Here are 12 point defects in crystals that contain tungsten. We calculated their defect formation energy and gap between filled and empty levels with rVV10, using VASP.

| crystal | crystal structure | defect | defect formation energy (eV) | gap between filled and empty levels (eV) |
|---|---|---|---|---|
| WMo3Te4Se4 | Imm2 | F interstitial, cell of 25 atoms | -0.114 | 0.00 |
| WMo3Te8 | P-6m2 | Mo-on-Te antisite (site 4 of 4), cell of 36 atoms | 3.810 | 0.00 |
| WMoTe2S2 | P-6m2 | H interstitial, cell of 25 atoms | 0.369 | 0.00 |
| WTeSe | Cm | Cu interstitial, cell of 25 atoms | 1.762 | 0.00 |
| WMoTeSe3 | Cm | Te-on-Mo antisite (next to 5 Se and 1 Te), cell of 24 atoms | 4.676 | 0.02 |
| WMoTe4 | P-6m2 | Te vacancy (next to 3 Mo), cell of 23 atoms | 2.660 | 0.12 |
| WMoS4 | P-3m1 | W vacancy, cell of 35 atoms | 5.160 | 0.14 |
| W3MoTeSe7 | Cm | Se vacancy (site 5 of 7), cell of 23 atoms | 2.966 | 0.45 |
| W2MoS6 | Cm | S vacancy (site 5 of 6), cell of 35 atoms | 3.075 | 0.49 |
| WMoSe4 | P-6m2 | Se vacancy (next to 3 W), cell of 23 atoms | 2.849 | 0.56 |
| W2Mo2Se5S3 | P3m1 | Mo-on-W antisite (site 1 of 2), cell of 36 atoms | -0.342 | 0.62 |
| WMoSe2S2 | P3m1 | S vacancy (next to 3 W), −1.5% biaxial strain in the (0001) plane, cell of 23 atoms | 2.864 | 0.67 |

In this set of crystals, the gap between filled and empty levels and the defect formation energy don't show a clear connection. Split the table. The 7 crystals that contain tellurium have a mean gap between filled and empty levels of 0.08 eV. The others have 0.50 eV.